Maximum atomic spin moment and maximum gap near the Fermi level of point defects in crystals that contain nitrogen

Here are 12 point defects in crystals that contain nitrogen. For each one the table gives the maximum atomic spin moment and maximum gap near the Fermi level. These are calculated values, from PBE0@PBE runs in GPAW 26.7.0. The structures were relaxed beforehand with PBEsol.

| crystal | crystal structure | defect | max. spin moment of an atom (μB) | max. gap near the Fermi level (eV) |
|---|---|---|---|---|
| BN | – | N vacancy, sheet, cell of 31 atoms | 0.042 | 3.67 |
| Si2GeN4 | Pm | C-doped, cell of 28 atoms | 0.237 | 2.75 |
| YAl2InN4 | P-42m | 12.5% C | 0.229 | 2.59 |
| MgSiN2 | I-42d | Mg vacancy, cell of 31 atoms | 0.164 | 2.44 |
| InAlN2 | P3m1 | N interstitial, cell of 37 atoms | 0.154 | 2.35 |
| GaAl3N4 | P-42m | Al vacancy (site 1 of 2), −3% biaxial strain in the (001) plane, cell of 31 atoms | 0.224 | 2.22 |
| Ge3Sn3N8 | R3 | C-doped, cell of 28 atoms | 0.235 | 2.19 |
| GaAlN2 | Cm | Ga vacancy (site 2 of 3), cell of 35 atoms | 0.224 | 2.10 |
| Si5GeN8 | I-4 | O-doped, cell of 28 atoms | 0.228 | 2.06 |
| Si3N4 | I-43d | Si-on-N antisite, cell of 28 atoms | 0.233 | 2.03 |
| Al2B3N5 | C2 | N vacancy (site 1 of 3), cell of 29 atoms | 0.072 | 1.87 |
| AlGa2N3 | Cm | Al interstitial, cell of 37 atoms | 0.156 | 1.56 |

The N vacancy in BN has the largest maximum gap near the Fermi level in the table, at 3.67 eV. The Al interstitial in AlGa2N3 has the smallest maximum gap near the Fermi level, at 1.56 eV. The maximum atomic spin moment says little about the maximum gap near the Fermi level here. The two do not follow each other in any clear way. Split the table in two. The 3 crystals that contain gallium have a mean maximum gap near the Fermi level of 1.96 eV. The others have a mean of 2.44 eV.